**Crystals that contain oxygen: minimum direct gap and effective electron mass**

The table holds calculated minimum direct gap and effective electron mass of 11 crystals that contain oxygen. Method: PBEsol. Program: CP2K. Before these calculations, the structures had been relaxed with r2SCAN. The mean atomic mass is not a calculated result. It follows from the formula. The calculations say nothing about whether each crystal can be made. Some of them exist only on paper.

| crystal | minimum direct gap (eV) | mean atomic mass (u) | electron mass (mₑ) |
|---|---|---|---|
| Ba3HfTi2O9 (P4/mmm) | 1.9 | 55.35 | 0.61 |
| NaLaSn2O6 (P4/mmm) | 2.0 | 49.53 | 0.20 |
| Li3BrO (Pm-3m) | 4.3 | 23.34 | 0.39 |
| Na2TaNbO6 (R3) | 2.8 | 41.58 | 0.72 |
| Sr2HfPbO6 (P4/mmm) | 1.4 | 65.69 | 0.22 |
| Mg4HfSnO8 (P2/m) | 3.5 | 37.32 | 0.38 |
| MgAg2C2O6 (R-3) | 1.5 | 32.73 | 0.59 |
| LaHfNO2 (Pmma) | 1.1 | 72.68 | 0.41 |
| Zr3HfO8 (Pmmm) | 3.4 | 48.35 | 0.80 |
| SiGeO4 (P2_1/c) | 2.9 | 27.45 | 0.35 |
| Y3Sc3Ta2O14 (C2) | 3.7 | 44.89 | 1.24 |

A larger minimum direct gap mostly goes with a lower mean atomic mass. Compare Zr3HfO8 and MgAg2C2O6. For Zr3HfO8, the minimum direct gap is 3.4 eV, for MgAg2C2O6 it is 1.5 eV. So the minimum direct gap of Zr3HfO8 is larger. But the mean atomic mass of Zr3HfO8, 48.35 u, is higher than that of MgAg2C2O6, 32.73 u. Y3Sc3Ta2O14 and SiGeO4 form a further exception. Y3Sc3Ta2O14 has the larger minimum direct gap (3.7 eV, with 2.9 eV for SiGeO4). Its mean atomic mass is nevertheless higher (44.89 u, with 27.45 u for SiGeO4). Li3BrO has the largest minimum direct gap in the table, 4.3 eV. The smallest minimum direct gap belongs to LaHfNO2, with 1.1 eV.